**Table: band gap and ionisation energy of films that contain lithium**

This entry records the band gap and ionisation energy of 8 films that contain lithium. The values came from PBEsol calculations run in CP2K 2026.2.

```
crystal	crystal structure	film	band gap (eV)	ionisation energy (eV)
LiAsSe2(110)	C2/m	10.9 Å	0.45	5.2
Li3Sb(110)	Fm-3m	6.9 Å	0.65	4.4
LiYS2(11-20)	R-3m	5.8 Å	1.17	4.5
LiNbO3(11-20)	R3c	7.7 Å	2.67	7.3
Na2Li3I5(110)	–	10 Å, Na at the surface	3.14	5.0
LiI(110)	–	10 Å, Li at the surface	3.50	5.6
Li2IBr(11-20)	–	8 Å, I at the surface	4.36	6.6
LiBr(11-20)	–	8 Å, Br at the surface	4.92	7.4
```

A higher ionisation energy tended to go with a larger band gap in this table. One case ran the other way: LiAsSe2(110), with the higher ionisation energy (5.2 eV against 4.5 eV for LiYS2(11-20)), had a band gap of 0.45 eV, smaller than the 1.17 eV of LiYS2(11-20). LiNbO3(11-20) and LiI(110) also went against the trend. LiNbO3(11-20) had the higher ionisation energy of the two (7.3 eV against 5.6 eV), but its band gap was smaller, at 2.67 eV against 3.50 eV for LiI(110).